## A table of mean nearest-neighbour distance and density of states near the Fermi level for sheets that contain iodine

Let me start with what is in the table: 7 sheets that contain iodine and their mean nearest-neighbour distance and density of states near the Fermi level, each value from a SIESTA calculation with PBE.

| crystal | mean nearest-neighbour distance (Å) | DOS within 0.2 eV of the Fermi level (states/eV per atom) |
|---|---|---|
| Y2C2IBr | 2.2323 | 0.31 |
| Sc2C2IBr | 2.1246 | 0.34 |
| La2C2IBr | 2.3473 | 0.35 |
| Fe2AsI | 2.5375 | 0.59 |
| FeI2 | 2.8346 | 1.13 |
| CoPd5I2 | 2.7247 | 1.24 |
| CuI2 | 2.8070 | 1.52 |

If we look down the density of states near the Fermi level column, CuI2 has the highest density of states near the Fermi level, 1.52 states/eV per atom, while Y2C2IBr has the lowest density of states near the Fermi level, 0.31 states/eV per atom. As a rough rule in this table, a larger mean nearest-neighbour distance goes along with a higher density of states near the Fermi level, with some exceptions.

One exception is Y2C2IBr against Sc2C2IBr: Y2C2IBr has the larger mean nearest-neighbour distance (2.2323 Å against 2.1246 Å), yet its density of states near the Fermi level is lower, 0.31 states/eV per atom against 0.34 states/eV per atom. On average, the 3 crystals that contain bromine come to a density of states near the Fermi level of 0.33 states/eV per atom, while the remaining crystals average 1.12 states/eV per atom.